# Crystals that contain antimony and their shear modulus, transverse speed of sound, density and elastic constant C12

The shear modulus, transverse speed of sound, density and elastic constant C12 of 8 crystals that contain antimony were calculated with PBE in the unnamed code, and the results are collected in the following table. Calculations such as these cannot establish that every crystal listed can be made. Some of them exist only on paper.

| crystal | structure | shear modulus (GPa) | transverse speed of sound (km/s) | density (g/cm³) | C12 (GPa) |
|---|---|---|---|---|---|
| GaIn2SbAs2 | P3m1 | 24.88 | 2.17 | 5.3 | 30.3 |
| Al4SbAs2P | P-42m | 37.85 | 3.29 | 3.5 | 47.1 |
| In4SbAsP2 | R3m | 24.04 | 2.19 | 5.0 | 34.0 |
| In2SbP | P3m1 | 21.82 | 2.07 | 5.1 | 33.3 |
| InBSb2 | R3m | 21.31 | 1.93 | 5.7 | 33.2 |
| Sr3LiSbO6 | R-3c | 46.51 | 3.03 | 5.1 | 67.6 |
| LiSbS3 | R3c | 25.02 | 2.64 | 3.6 | 25.8 |
| GaIn4Sb5 | I-4m2 | 20.41 | 1.95 | 5.4 | 16.6 |

Transverse speed of sound and density are negatively correlated in this set: crystals whose transverse speed of sound is higher mostly have a lower density. This does not apply to every pair. Sr3LiSbO6 has a higher transverse speed of sound than In4SbAsP2 (3.03 km/s and 2.19 km/s) and nevertheless a higher density (5.1 g/cm³ and 5.0 g/cm³). The mean density is 5.3 g/cm³ for the 5 crystals that contain indium and 4.1 g/cm³ for all other crystals in the table.